For 8 films that contain aluminium we calculated the band gap, surface energy, ionisation energy and electron affinity with PBEsol, using VASP, and collected the results in the table below.

| crystal | crystal structure | film | band gap (eV) | surface energy (J/m²) | ionisation energy (eV) | electron affinity (eV) |
|---|---|---|---|---|---|---|
| AlGaS3(100) | C2/m | 15.1 Å | 0.951 | 0.15 | 6.3 | 5.4 |
| Al4SbAs3(010) | Cm | 8.2 Å | 0.918 | 0.71 | 5.2 | 4.3 |
| Al2Ga3SbAs4(11-20) | R3m | 8.2 Å | 0.840 | 0.63 | 5.0 | 4.2 |
| AlInAsP(100) | Pmn2_1 | 8.2 Å | 1.292 | 0.73 | 5.4 | 4.1 |
| Al2GaInN4(010) | Cm | 6.5 Å | 1.614 | 1.83 | 5.6 | 4.0 |
| Al2O3(010) | Pbcn | 9.6 Å | 2.514 | 2.23 | 6.4 | 3.9 |
| Al2InP3(100) | I-4m2 | 4.0 Å | 1.842 | 0.72 | 5.6 | 3.8 |
| AlIn4Sb3As2(010) | Cm | 4.5 Å | 1.299 | 0.42 | 5.0 | 3.7 |

The largest electron affinity here is that of AlGaS3(100), 5.4 eV, and the smallest is that of AlIn4Sb3As2(010), 3.7 eV. As a rule, the band gap is smaller where the electron affinity is larger. This is a tendency, not a strict law.

AlGaS3(100) and Al2Ga3SbAs4(11-20) go against this tendency. AlGaS3(100) has the larger electron affinity of the two (5.4 eV against 4.2 eV), yet its band gap (0.951 eV) is larger than that of Al2Ga3SbAs4(11-20) (0.840 eV). Compare Al2O3(010) with AlIn4Sb3As2(010) as well: Al2O3(010) has the larger electron affinity of the two, 3.9 eV against 3.7 eV, and still its band gap, 2.514 eV, is larger than the 1.299 eV found for AlIn4Sb3As2(010).